**Crystals that contain nickel: density and mean nearest-neighbour distance**

This table holds calculated density and mean nearest-neighbour distance for 16 crystals that contain nickel. The method was rev-vdW-DF2, and the program VASP.

| crystal | structure | density (g/cm³) | mean nearest-neighbour distance (Å) |
|---|---|---|---|
| Al3Ni | Pmmm | 4.12 | 2.634 |
| InNi | P6/mmm | 8.35 | 2.632 |
| NiRu5 | P-6m2 | 11.89 | 2.594 |
| Ni5AuSn6 | R-3 | 9.18 | 2.567 |
| MnNiI2Cl2 | Cm | 4.72 | 2.560 |
| FeNi | WC type | 8.67 | 2.489 |
| Ni2Pd2SiGe | P4mm | 9.02 | 2.357 |
| Co2NiSi6 | P-3m1 | 4.96 | 2.298 |
| NiPSe3 | C2/m | 5.14 | 2.292 |
| Ni3S2 | R32 | 6.02 | 2.240 |
| CoNiPI | P3m1 | 5.90 | 2.233 |
| MnNiS2 | R3m | 4.37 | 2.200 |
| Ni2SCl2O | Pmm2 | 3.90 | 2.143 |
| Ni2As3P2F3 | Cm | 3.94 | 2.002 |
| ZnNiN2Cl2 | Amm2 | 4.06 | 1.994 |
| NiBPN | P-6m2 | 3.47 | 1.818 |

Among these crystals the density is highest for NiRu5 (11.89 g/cm³) and lowest for NiBPN (3.47 g/cm³). A higher density mostly goes together with a larger mean nearest-neighbour distance in this table. Against the tendency, Ni2Pd2SiGe shows a higher density than Al3Ni (9.02 g/cm³ against 4.12 g/cm³) together with a smaller mean nearest-neighbour distance (2.357 Å against 2.634 Å). Another exception is found for Ni3S2 and MnNiI2Cl2. Although Ni3S2 has the higher density (6.02 g/cm³, against 4.72 g/cm³ for MnNiI2Cl2), its mean nearest-neighbour distance of 2.240 Å is smaller than that of MnNiI2Cl2, which is 2.560 Å. The density of Al3Ni is 4.12 g/cm³ and that of ZnNiN2Cl2 is 4.06 g/cm³, almost equal. Their mean nearest-neighbour distance, however, differs clearly: 2.634 Å against 1.994 Å. A mean density of 4.23 g/cm³ is found for the 3 crystals that contain chlorine, and one of 6.54 g/cm³ for the others.